### Computed band gaps in crystals that contain zinc

We calculated the band gaps of 14 crystals that contain zinc with LAK in VASP and give the results in the table. The crystal structures were relaxed beforehand with PBE, a different method from the one used for these values. The mean atomic mass needs no calculation of the crystal. It is fixed by the chemical formula.

```
crystal           band gap (eV)  mean atomic mass (u)
Zn2Ni3O5 (R-3m)           1.589                    39
Zn4CoO5 (Immm)            0.000                    40
LiZnSn2 (P-3m1)           0.000                    77
ZnTe (P6_3mc)             1.884                    96
ZnSnO2 (P-4m2)            0.000                    54
MgZn3O4 (Pm)              1.920                    36
Zn2TeSe (P-4m2)           1.676                    84
Zn3Cd5Te8 (Cm)            1.344                   111
ZnCdPb3Se5 (Cm)           1.187                   119
TiZn2 (P6_3/mmc)          0.000                    60
ZnO (P6_3mc)              1.330                    41
Zn6B2C3O3 (Pmm2)          0.000                    36
ZnCdO2 (Pmc2_1)           0.607                    52
MgZnGe2O6 (R3)            3.645                    33
```

The band gaps do not follow the mean atomic masses in any clear way in these data.